## Surface energy, density of states near the Fermi level and work function of films that contain gold

This table gathers calculated values of the surface energy, density of states near the Fermi level and work function for 8 films that contain gold. All of them come from PBE calculations run in GPAW.

```
crystal,crystal structure,film,surface energy (J/m²),DOS within 0.2 eV of the Fermi level (states/eV per atom),work function (eV)
AuSbTe2(11-20),R3m,6.2 Å,0.267,0.502,4.682
Au9HgSn2(100),C2,8.8 Å,0.443,0.315,4.477
Fe2CuAuBi2(001),P-4m2,22.7 Å,0.449,0.972,3.880
Na2Au3(100),Immm,4.8 Å,0.610,0.543,4.458
InAgAu3(11-20),P3m1,6.9 Å,0.653,0.409,4.588
CuAgAu2Sn2(100),Immm,4.0 Å,0.745,0.294,4.044
CrAu4(110),I4/m,9.3 Å,0.991,0.466,5.009
AuPd(100),P4/nmm,7.2 Å,1.239,0.972,4.966
```

Sorting the table by density of states near the Fermi level does not bring the work function into any recognisable order.